Each row of the table belongs to one of 10 point defects in crystals that contain indium and gives defect formation energy, maximum shift of a host atom and outward shift of the neighbours, calculated with PET-MAD-S 1.6 in UPET.

```json
[
  {"crystal": "In4SbAs2P", "crystal structure": "R3m", "defect": "P-on-Sb antisite, cell of 32 atoms", "defect formation energy (eV)": -0.33, "max. shift of a host atom (Å)": 0.2, "mean outward shift of neighbours (Å)": -0.18},
  {"crystal": "Ga6InSb5As2", "crystal structure": "R3m", "defect": "As-on-Sb antisite (site 2 of 5), cell of 42 atoms", "defect formation energy (eV)": -0.31, "max. shift of a host atom (Å)": 0.1, "mean outward shift of neighbours (Å)": -0.13},
  {"crystal": "Li2InPd", "crystal structure": "F-43m", "defect": "Li-on-Pd antisite, cell of 32 atoms", "defect formation energy (eV)": 1.03, "max. shift of a host atom (Å)": 0.1, "mean outward shift of neighbours (Å)": 0.07},
  {"crystal": "In3AsN2", "crystal structure": "P6_3mc", "defect": "N vacancy (site 2 of 2), cell of 35 atoms", "defect formation energy (eV)": 1.30, "max. shift of a host atom (Å)": 0.2, "mean outward shift of neighbours (Å)": -0.02},
  {"crystal": "ScInN2", "crystal structure": "R-3m", "defect": "N vacancy (next to 3 In and 3 Sc), cell of 31 atoms", "defect formation energy (eV)": 2.57, "max. shift of a host atom (Å)": 0.1, "mean outward shift of neighbours (Å)": 0.00},
  {"crystal": "In2AsP", "crystal structure": "P-4m2", "defect": "P vacancy, cell of 31 atoms", "defect formation energy (eV)": 2.62, "max. shift of a host atom (Å)": 0.3, "mean outward shift of neighbours (Å)": -0.28},
  {"crystal": "Hf2InC", "crystal structure": "P6_3/mmc", "defect": "C vacancy, cell of 31 atoms", "defect formation energy (eV)": 3.56, "max. shift of a host atom (Å)": 0.0, "mean outward shift of neighbours (Å)": 0.04},
  {"crystal": "AlGaInAs3", "crystal structure": "P3m1", "defect": "Al-on-As antisite (next to 3 Al and 1 Ga), cell of 24 atoms", "defect formation energy (eV)": 3.58, "max. shift of a host atom (Å)": 0.1, "mean outward shift of neighbours (Å)": 0.06},
  {"crystal": "GaIn2As3", "crystal structure": "P3m1", "defect": "Ga vacancy, cell of 23 atoms", "defect formation energy (eV)": 3.70, "max. shift of a host atom (Å)": 0.4, "mean outward shift of neighbours (Å)": -0.10},
  {"crystal": "Y2Sc2InN5", "crystal structure": "Cm", "defect": "In-on-Sc antisite (site 1 of 2), cell of 30 atoms", "defect formation energy (eV)": 4.29, "max. shift of a host atom (Å)": 0.1, "mean outward shift of neighbours (Å)": 0.06}
]
```

Crystals with a larger outward shift of the neighbours mostly have a smaller maximum shift of a host atom, though not without exceptions. Compare the Li-on-Pd antisite in Li2InPd with the C vacancy in Hf2InC: the Li-on-Pd antisite in Li2InPd has the larger outward shift of the neighbours, 0.07 Å against 0.04 Å, and still its maximum shift of a host atom (0.1 Å) is larger than that of the C vacancy in Hf2InC (0.0 Å). The outward shift of the neighbours is largest for the Li-on-Pd antisite in Li2InPd (0.07 Å) and smallest for the P vacancy in In2AsP (-0.28 Å). The 6 crystals that contain arsenic have a mean outward shift of the neighbours of -0.11 Å, the others one of 0.04 Å. All defects here are neutral. Their energies refer to atoms exchanged with the pure elements.